The table lists the Fermi velocity and density of states near the Fermi level of 10 crystals that contain silver, calculated with LDA in VASP. The structures had been relaxed with PBE before these calculations. The mean atomic mass is not a calculated result but follows from the chemical formula.

| crystal | structure | mean atomic mass (u) | mean Fermi velocity (×10⁵ m/s) | DOS within 0.2 eV of the Fermi level (states/eV per atom) |
|---|---|---|---|---|
| LiAg2Ge | Heusler | 73.83 | 9.7 | 0.25 |
| GaNiAgPd | Cm | 85.68 | 5.2 | 0.51 |
| Cu2AgSn | Heusler | 88.42 | 11.6 | 0.23 |
| ZnAgPt2 | P4/mmm | 140.85 | 9.0 | 0.35 |
| NiCuAgSn | F-43m | 87.20 | 8.1 | 0.41 |
| ZnNiAgPd | Cm | 84.59 | 4.3 | 0.63 |
| AlAg | R-3m | 67.43 | 10.3 | 0.34 |
| ScAg2 | I4/mmm | 86.90 | 4.9 | 0.43 |
| CoAg3 | P-6m2 | 95.64 | 3.8 | 0.89 |
| FeAg | R-3m | 81.86 | 3.6 | 1.00 |

Cu2AgSn sits at the bottom of the density of states near the Fermi level range with 0.23 states/eV per atom, and FeAg at the top with 1.00 states/eV per atom. Across the table, a higher Fermi velocity generally occurs with a lower density of states near the Fermi level. The trend does not hold for GaNiAgPd and ScAg2, among others: GaNiAgPd has the higher Fermi velocity of the two (5.2 ×10⁵ m/s against 4.9 ×10⁵ m/s) but a higher density of states near the Fermi level (0.51 states/eV per atom against 0.43 states/eV per atom).